Calculated basal-plane product of resistivity and mean free path and lattice parameter c of crystals of space group I4/mmm that contain copper

For 13 crystals of space group I4/mmm that contain copper, the basal-plane product of resistivity and mean free path and lattice parameter c were calculated with PBEsol using Quantum ESPRESSO, and the results are collected in the following table.

| crystal | basal-plane product of resistivity and mean free path (×10⁻¹⁶ Ω m²) | c (Å) |
|---|---|---|
| CuAg2 | 8.2 | 11.52 |
| CuAu2 | 8.4 | 11.42 |
| CoCu2 | 6.7 | 11.01 |
| Hf2Cu | 15.1 | 10.99 |
| CuRh2 | 5.0 | 10.90 |
| Cu2PdH2 | 9.5 | 10.80 |
| NiCu2 | 6.1 | 10.57 |
| HfCu2Si2 | 19.1 | 10.16 |
| Cu2Pt | 7.3 | 9.80 |
| Ta2CuRh | 7.1 | 7.88 |
| Ta2CuIr | 8.5 | 7.88 |
| Al3Cu | 5.9 | 7.78 |
| Ta2CuRu | 8.1 | 7.57 |

Within this set, the basal-plane product of resistivity and mean free path of a crystal gives little indication of its lattice parameter c. CuAu2 and Ta2CuIr have almost the same basal-plane product of resistivity and mean free path, 8.4 ×10⁻¹⁶ Ω m² and 8.5 ×10⁻¹⁶ Ω m², yet their values of the lattice parameter c differ clearly, at 11.42 Å and 7.88 Å. Of the crystals listed, HfCu2Si2 has the largest basal-plane product of resistivity and mean free path (19.1 ×10⁻¹⁶ Ω m²), while the smallest basal-plane product of resistivity and mean free path belongs to CuRh2 (5.0 ×10⁻¹⁶ Ω m²).